Data brief on crystals of space group P2/m: mean nearest-neighbour distance, density and formation energy

This brief covers 8 crystals of space group P2/m. The mean nearest-neighbour distance, density and formation energy in the table come from my LDA calculations in the unnamed plane-wave code.

```
crystal	mean nearest-neighbour distance (Å)	density (g/cm³)	formation energy (eV/atom)
AgW3	2.65	17.6	0.4388
CoPd2RuSi8	2.34	5.8	-0.4185
NiCu2Au	2.55	13.0	0.0487
CoNi2RuSi8	2.30	5.3	-0.4971
CoPt2RuSi8	2.34	7.4	-0.5193
AgMo3	2.62	10.7	0.3524
V3IrO8	1.88	6.8	-2.3000
Fe3CoNi8	2.42	9.4	-0.0608
```

The mean nearest-neighbour distance is largest for AgW3 and smallest for V3IrO8, at 2.65 Å and 1.88 Å respectively. Crystals with a higher formation energy mostly have a larger mean nearest-neighbour distance as well, though not in every case. I note an exception in CoNi2RuSi8 and CoPt2RuSi8. The formation energy is −0.4971 eV/atom for CoNi2RuSi8 and −0.5193 eV/atom for CoPt2RuSi8, and the mean nearest-neighbour distance is 2.30 Å and 2.34 Å, so the mean nearest-neighbour distance of CoNi2RuSi8 is smaller.